Listed are 8 films that contain indium with their density of states near the Fermi level and mean nearest-neighbour distance, as calculated by r2SCAN in VASP.

| crystal | crystal structure | film | DOS within 0.2 eV of the Fermi level (states/eV per atom) | mean nearest-neighbour distance (Å) |
|---|---|---|---|---|
| CaIn2(11-20) | P6_3/mmc | 9.7 Å | 0.6 | 3.059 |
| InAg(100) | C2/m | 11.9 Å | 0.3 | 2.932 |
| GaIn2Te2Se(11-20) | P3m1 | 4.2 Å | 0.2 | 2.740 |
| In2AsP(11-20) | R-3m | 7.8 Å | 0.4 | 2.632 |
| InNi3Bi(11-20) | P-6m2 | 6.4 Å | 0.8 | 2.524 |
| In2Ni3Sb2(001) | C2/m | 9.9 Å | 0.4 | 2.520 |
| Cr2In(110) | I4/mmm | 8.5 Å | 0.6 | 2.335 |
| InN(001) | rock salt | 11.6 Å | 0.1 | 2.319 |

At the ends of the range of the mean nearest-neighbour distance stand CaIn2(11-20) (3.059 Å) and InN(001) (2.319 Å). No clear relation between the density of states near the Fermi level and the mean nearest-neighbour distance is found in this table.